**Volume per atom and density of crystals of space group I4/mmm**

The table below collects the volume per atom and density for 13 crystals of space group I4/mmm, computed with PBE in VASP. As for the mean atomic mass, that's read straight off the formula rather than computed.

| crystal | mean atomic mass (u) | volume per atom (Å³) | density (g/cm³) |
|---|---|---|---|
| RbBr3 | 81 | 39.78 | 3.4 |
| NaSe3 | 65 | 21.70 | 5.0 |
| Ge4Sb2O | 79 | 22.86 | 5.7 |
| Be3Te2S | 52 | 19.39 | 4.5 |
| Pd2Ir | 135 | 15.14 | 14.8 |
| NbTlTe4 | 135 | 36.66 | 6.1 |
| AuSi2 | 84 | 17.35 | 8.1 |
| MgO | 20 | 9.55 | 3.5 |
| Ga4O | 59 | 16.92 | 5.8 |
| Hf4O3 | 109 | 13.25 | 13.6 |
| Li2P | 15 | 16.50 | 1.5 |
| CaSi2S2 | 32 | 20.58 | 2.6 |
| Mg3ZrN2 | 32 | 14.75 | 3.6 |

If we look down the density column, Pd2Ir has the highest density, 14.8 g/cm³, while Li2P has the lowest density, 1.5 g/cm³. On the whole, density and mean atomic mass go up together, in the sense that crystals whose density is higher mostly have a higher mean atomic mass. Take Be3Te2S and RbBr3, though. The density of Be3Te2S is higher, 4.5 g/cm³ to 3.4 g/cm³, but its mean atomic mass, at 52 u, is lower than the 81 u of RbBr3. Here RbBr3 has the heavier atoms, yet it is less dense than Be3Te2S. The reason is space: each atom of RbBr3 occupies 39.78 Å³, compared with 19.39 Å³ for Be3Te2S. Since density is mean atomic mass divided by volume per atom, that settles it.